### Table of band gaps: crystals that contain oxygen

For 17 crystals that contain oxygen, band gaps were calculated with PBE, using VASP. The table gives the results. Geometries were taken from PBEsol relaxations done before these calculations. The mean atomic mass is not a calculated result. It follows from the formula.

```
crystal,structure,mean atomic mass (u),band gap (eV)
TaFePb2O6,Fm-3m,74.72,0.1
La4ZrHf2O12,R-3,62.94,4.1
BaSrTiPbO6,F-43m,57.60,1.8
TaNbVWO8,Imm2,53.05,0.0
WTeO6,P4/mmm,50.93,0.0
LaNbO4,C2/c,49.30,3.6
GeSnO4,Cmmm,42.56,1.0
Mg2HfO4,Imma,41.59,4.3
Sr2TiNbO6,P4/mmm,41.20,0.0
MoTeO6,P4/mmm,39.94,0.0
Ti3O,P312,39.90,0.0
AlInO3,C2/m,37.96,2.6
Al2GaInO6,P-3m1,33.45,2.7
AlCuO2,R3m,30.63,0.0
LiTaP3HO10,C2,27.61,0.4
MgTi2O5,Cmcm,25.00,2.8
LiNiO2,C2/m,24.41,0.0
```

Averaged over the 3 crystals that contain tantalum, the band gap comes to 0.2 eV. Over the others it comes to 1.6 eV. In this table, band gap and mean atomic mass show no clear relation.